### Crystals that contain copper and their calculated mean nearest-neighbour distance, minimum optical phonon frequency and maximum zone-centre phonon frequency without LO shift

Using MACE 0.3.16 with MACE-MPA-0, the mean nearest-neighbour distance, minimum optical phonon frequency and maximum zone-centre phonon frequency without LO shift were calculated for 17 crystals that contain copper, and the results are collected below.

```
crystal,structure,mean nearest-neighbour distance (Å),min. optical phonon at Γ (cm⁻¹),"max. phonon at Γ, no LO shift (cm⁻¹)"
AlCuRh,Fmmm,2.49,-141.56,346.5
La2Cu2Ag,P4/mbm,2.84,47.69,160.0
Co4Ni3Cu,P-4m2,2.49,144.42,256.1
Ti6CuIr,Pm-3,2.54,84.75,269.3
ZnCuPb2O4,P4/mmm,2.05,-111.88,714.0
CuPdSn8,C222,2.80,28.98,139.8
Cu4Sn4AsP3,P-43m,2.71,-75.88,174.1
TlCuC2O6,R-3,1.50,95.99,1296.1
CuS,P6_3mc,2.27,26.18,302.0
Cu5Pt,P2/m,2.57,73.14,236.7
InCuO,P4_222,2.02,-71.38,588.0
AlCuRu2,Pmm2,2.61,84.76,314.6
Mg3Cu3As4,P-43m,2.52,52.30,259.1
CeGdCuO4,Cmcm,2.18,-129.56,527.9
TiCu2AgMo,I4mm,2.71,79.31,207.3
Al4CuIr,I422,2.57,133.00,345.0
ZrTaCu,I4mm,2.79,91.36,157.1
```

Of all entries, the mean nearest-neighbour distance is largest for La2Cu2Ag, at 2.84 Å, and smallest for TlCuC2O6, at 1.50 Å. The table shows mean nearest-neighbour distance and maximum zone-centre phonon frequency without LO shift moving in opposite directions: where the mean nearest-neighbour distance is larger, the maximum zone-centre phonon frequency without LO shift is mostly lower.

The tendency does not hold for AlCuRu2 compared with Co4Ni3Cu. Although the mean nearest-neighbour distance of AlCuRu2 is larger, 2.61 Å as opposed to 2.49 Å, its maximum zone-centre phonon frequency without LO shift of 314.6 cm⁻¹ is higher than the 256.1 cm⁻¹ of Co4Ni3Cu. Al4CuIr and Mg3Cu3As4 also do not follow the trend. The mean nearest-neighbour distance is larger for Al4CuIr (2.57 Å) than for Mg3Cu3As4 (2.52 Å), while the maximum zone-centre phonon frequency without LO shift of Al4CuIr (345.0 cm⁻¹) is higher than that of Mg3Cu3As4 (259.1 cm⁻¹). Negative entries in the phonon frequency table represent imaginary frequencies, and a structure that shows them is not stable in the form given. Not all of the crystals considered here are necessarily obtainable, as calculations of this kind cannot show this. Some exist only as computed structures.